**Computed distance to the site's neighbours, change in volume per atom and substitution energy of point defects in crystals that contain antimony**

This table gives calculated values of the distance to the site's neighbours, change in volume per atom and substitution energy for 9 point defects in crystals that contain antimony. The calculations used PET-MAD-S 1.6 and were carried out in UPET.

```
crystal,crystal structure,defect,mean distance to neighbours (Å),change in volume (%),substitution energy (eV)
LaYCu2Sb4,P4mm,"Ba-doped, cell of 32 atoms",3.424,1.6,0.8
Mg3BiSb,P3m1,"Li-doped, −0.8% biaxial strain in the (0001) plane, cell of 30 atoms",3.145,-0.2,-0.4
TiCuSb,P6_3/mmc,"Hf-doped, cell of 36 atoms",3.021,1.2,0.0
Au5Sb,R32,"As-doped, cell of 24 atoms",2.938,-1.4,0.3
GaIn2Sb2As,P3m1,"Se-doped, cell of 36 atoms",2.704,-0.6,-0.7
Al2InSb3,Cm,"Zn-doped, cell of 24 atoms",2.652,-0.4,0.4
Al3Ga2Sb2As3,R3m,"Ge-doped, cell of 30 atoms",2.513,0.5,1.6
Cu3SbSe4,I-42m,"As-doped, cell of 32 atoms",2.481,-1.4,0.3
Ga4SbAs2N,Pmm2,"Cd-doped, cell of 32 atoms",2.446,1.1,-0.2
```

Within this table, the change in volume per atom and the substitution energy show no clear relation to each other.